Table of minimum optical phonon frequency, band gap, volume per atom and density for crystals that contain nitrogen

This table contains 6 crystals that contain nitrogen with their minimum optical phonon frequency, band gap, volume per atom and density, calculated with rVV10 in the unnamed code.

| crystal | structure | min. optical phonon at Γ (cm⁻¹) | band gap (eV) | volume per atom (Å³) | density (g/cm³) |
|---|---|---|---|---|---|
| BaPbNCl | Pmm2 | -58.3 | 0.000 | 27.728 | 5.899 |
| H2C5S2BrN2 | P2_1/c | 29.6 | 1.160 | 14.945 | 2.168 |
| H2C4SN | P2_1/c | 36.0 | 2.759 | 11.486 | 1.737 |
| H4C8N | P-1 | 50.4 | 1.362 | 10.121 | 1.440 |
| BN | P6_3/mmc | 46.8 | 4.150 | 9.105 | 2.263 |
| BN | P-6m2 | 47.0 | 4.292 | 9.086 | 2.268 |

The data show a general tendency for volume per atom to fall as minimum optical phonon frequency rises. The tendency does not hold for H4C8N compared with BN (P6_3/mmc). Although H4C8N has the higher minimum optical phonon frequency (50.4 cm⁻¹, against 46.8 cm⁻¹ for BN (P6_3/mmc)), its volume per atom of 10.121 Å³ is larger than the 9.105 Å³ of BN (P6_3/mmc). The highest minimum optical phonon frequency in the table is that of H4C8N (50.4 cm⁻¹), the lowest that of BaPbNCl (-58.3 cm⁻¹). Where the phonon table shows a negative frequency, the frequency is imaginary, and the structure is not stable in this form.